## Table of Fermi velocities: crystals of two elements

Calculated values of Fermi velocities follow for 9 crystals of two elements. Method: LDA. Program: CP2K. Relaxation of the structures was done first, with PBEsol. Unlike the other columns, mean atomic mass follows from the formula alone.

```
crystal   structure  mean Fermi velocity (×10⁵ m/s)  mean atomic mass (u)
Ag3Sn         Fm-3m                          11.627                 110.6
CuAg           P3m1                          11.383                  85.7
InCu         P4/mmm                          11.253                  89.2
ZrAg         P4/nmm                           4.835                  99.5
CrB            Cmcm                           3.390                  31.4
ZrCu      CsCl type                           3.055                  77.4
NiCu         P4/mmm                           2.849                  61.1
TiCo3    Cu3Au type                           2.455                  56.2
ZrCu           Cmcm                           2.369                  77.4
```

Crystals with a higher mean atomic mass mostly have a higher Fermi velocity as well. ZrCu (Cmcm) goes against this. Its mean atomic mass is higher than that of CrB (77.4 u against 31.4 u), yet its Fermi velocity is lower (2.369 ×10⁵ m/s against 3.390 ×10⁵ m/s). Mean Fermi velocity: 9.282 ×10⁵ m/s for the 3 crystals that contain silver, 4.229 ×10⁵ m/s for the rest.